The table lists mean nearest-neighbour distance, density of states near the Fermi level, work function and surface energy for 7 films with (11-20) faces that contain arsenic. All values were calculated with r2SCAN in the unnamed plane-wave code.

```
crystal           crystal structure    film  mean nearest-neighbour distance (Å)  DOS within 0.2 eV of the Fermi level (states/eV per atom)  work function (eV)  surface energy (J/m²)
Ta2AsP(11-20)                 P-6m2   8.3 Å                                2.510                                                      0.350                 4.4                    2.4
Hf4BiAsP2(11-20)              P-6m2   7.5 Å                                2.570                                                      0.544                 4.1                    1.6
Ni2SbAs(11-20)                P-6m2   9.4 Å                                2.399                                                      0.574                 4.8                    1.0
BaPdAs(11-20)                 P-6m2   6.5 Å                                2.741                                                      0.994                 3.0                    0.9
BaHfAs2(11-20)                 R-3m  10.0 Å                                2.803                                                      0.151                 3.3                    0.8
CoNiAs2(11-20)                P-3m1   3.6 Å                                2.298                                                      0.468                 5.0                    0.7
CdGeAsP(11-20)                  R3m   6.1 Å                                2.410                                                      0.388                 5.2                    0.4
```

Where the work function is larger, the mean nearest-neighbour distance is mostly smaller. BaHfAs2(11-20) does not follow this. Its work function is larger than that of BaPdAs(11-20), 3.3 eV against 3.0 eV. Yet its mean nearest-neighbour distance is larger: 2.803 Å against 2.741 Å. The work function is largest for CdGeAsP(11-20) (5.2 eV) and smallest for BaPdAs(11-20) (3.0 eV).